For 11 crystals of three elements, mean nearest-neighbour distance and elastic constant C11 were calculated with PBEsol, using VASP 6.6.1. The table gives the results.

```
crystal          structure  mean nearest-neighbour distance (Å)  C11 (GPa)
K5AgTe3              P-62m                               3.1205      22.99
KGaHg2               F-43m                               3.1842      29.54
Be4SeS3              P-43m                               2.1187     151.76
InAuPd        half-Heusler                               2.7055     102.69
RbCuF3    cubic perovskite                               2.1970     125.09
Al2CdTe4               I-4                               2.6610      44.19
NbMoN2               P-3m1                               2.1782     560.02
B2TeC                I-42d                               1.8427     342.79
Mg3Te2Se             P-3m1                               2.8590     100.55
Zn3Ni2Cu            P4/mmm                               2.4960     221.54
CaAuSb            P6_3/mmc                               2.8946     151.71
```

Elastic constant C11 and mean nearest-neighbour distance tend to move in opposite directions. A higher elastic constant C11 usually comes with a smaller mean nearest-neighbour distance. CaAuSb and Al2CdTe4 go against this. CaAuSb has the higher elastic constant C11 (151.71 GPa against 44.19 GPa), yet its mean nearest-neighbour distance is larger: 2.8946 Å against 2.6610 Å. The elastic constant C11 ranges from 22.99 GPa for K5AgTe3 to 560.02 GPa for NbMoN2.